**Calculated maximum gap near the Fermi level and maximum atomic spin moment of point defects in crystals that contain carbon**

The following table gathers 9 point defects in crystals that contain carbon, together with their maximum gap near the Fermi level and maximum atomic spin moment as calculated at the r2SCAN level in VASP. The structures entering these calculations come from an earlier relaxation with PBE.

| crystal | crystal structure | defect | max. gap near the Fermi level (eV) | max. spin moment of an atom (μB) |
|---|---|---|---|---|
| NaLiC2 | C2 | H interstitial, cell of 25 atoms | 1.96 | 0.3 |
| LiC | Immm | Li-on-C antisite, cell of 32 atoms | 1.26 | 0.4 |
| CaMgC4 | Cm | C vacancy (site 4 of 4), cell of 23 atoms | 0.93 | 0.8 |
| TiSiC2 | R3m | Ti vacancy, cell of 27 atoms | 0.49 | 0.4 |
| TiSi5C6 | P3m1 | 5.56% B | 0.48 | 0.3 |
| Sc2SeC | R3m | Sc vacancy (7-fold site), cell of 27 atoms | 0.71 | 0.8 |
| SiSnC2 | P3m1 | 16.7% Bi | 0.40 | 0.4 |
| SiC | wurtzite | C vacancy, cell of 35 atoms | 1.17 | 0.2 |
| Mg2C2S3O3 | C2 | N-doped, cell of 30 atoms | 2.11 | 0.4 |

The maximum gap near the Fermi level and the maximum atomic spin moment do not appear to be related in any clear way for these crystals. The maximum gap near the Fermi level is largest for N-doped Mg2C2S3O3, at 2.11 eV, and smallest for SiSnC2 with 16.7% Bi, at 0.40 eV.